# Point defects in crystals that contain oxygen: computed maximum atomic spin moment, maximum gap near the Fermi level and outward shift of the neighbours

The calculations covered 6 point defects in crystals that contain oxygen. They were done in the unnamed code with rVV10. The table records the maximum atomic spin moment, maximum gap near the Fermi level and outward shift of the neighbours for each.

```
crystal  crystal structure                                      defect  max. spin moment of an atom (μB)  max. gap near the Fermi level (eV)  mean outward shift of neighbours (Å)
CrO3                  Ama2   O vacancy (site 2 of 3), cell of 31 atoms                              0.68                                0.98                                  1.13
MgH2O2               P-3m1                Mg vacancy, cell of 44 atoms                              0.08                                4.04                                  0.28
GeSnO4               P-3m1                Ge vacancy, cell of 23 atoms                              0.46                                0.99                                  0.19
Cu2SO4                Fddd          S-on-Cu antisite, cell of 28 atoms                              0.33                                1.06                                  0.15
MgO              rock salt                Mg vacancy, cell of 53 atoms                              0.17                                4.48                                  0.11
Bi2SeO5               Aem2  Bi vacancy (site 2 of 3), cell of 31 atoms                              0.53                                1.86                                 -0.04
```

We saw a tendency in the table. Where the maximum gap near the Fermi level was larger, the maximum atomic spin moment was mostly smaller. An exception appeared with the Mg vacancy in MgO. Its maximum gap near the Fermi level of 4.48 eV exceeded the 4.04 eV of the Mg vacancy in MgH2O2. Its maximum atomic spin moment of 0.17 μB was nonetheless larger than that of the Mg vacancy in MgH2O2, which was 0.08 μB. Of all the crystals, the Mg vacancy in MgO reached the largest maximum gap near the Fermi level: 4.48 eV. The O vacancy in CrO3 had the smallest maximum gap near the Fermi level: 0.98 eV.